Below are 10 platinum vacancies in crystals that contain platinum with their defect formation energy and density of states near the Fermi level. Every value comes from a PBEsol calculation in VASP 6.6.1.

```
crystal     crystal structure                                                                   defect  defect formation energy (eV)  DOS within 0.4 eV of the Fermi level (states/eV per atom)
Pt2Si                   P-62m                              Pt vacancy (11-fold site), cell of 26 atoms                         0.610                                                       0.19
Pt2Ge                   P-62m                              Pt vacancy (10-fold site), cell of 26 atoms                        -0.088                                                       0.25
PdPt7Si7Ge                 Pm                               Pt vacancy (site 5 of 7), cell of 31 atoms                         1.770                                                       0.25
Al3NiPt                    Cm  Pt vacancy, −0.5% biaxial strain in the (11-20) plane, cell of 29 atoms                         3.130                                                       0.28
Ga3Pt5                   Cmmm                     Pt vacancy (next to 6 Ga and 7 Pt), cell of 31 atoms                         0.086                                                       0.31
Pt8Si3Ge                 P2/m               Pt vacancy (next to 1 Ge, 6 Pt and 3 Si), cell of 23 atoms                         1.687                                                       0.32
PtSb2                    Pa-3                                             Pt vacancy, cell of 23 atoms                         3.252                                                       0.36
In2Pt            antifluorite                                             Pt vacancy, cell of 23 atoms                         0.516                                                       0.44
GaInPt           half-Heusler                                             Pt vacancy, cell of 23 atoms                         1.677                                                       0.44
ZnAgPt2                P4/mmm                                             Pt vacancy, cell of 31 atoms                         1.351                                                       0.47
```

Sorting by defect formation energy leaves the density of states near the Fermi level without a recognisable pattern. The Pt vacancy in ZnAgPt2 has the highest density of states near the Fermi level in the table, 0.47 states/eV per atom, and the Pt vacancy in Pt2Si has the lowest, at 0.19 states/eV per atom.

All defects are taken as neutral. Their energies are given for atoms exchanged with the pure elements.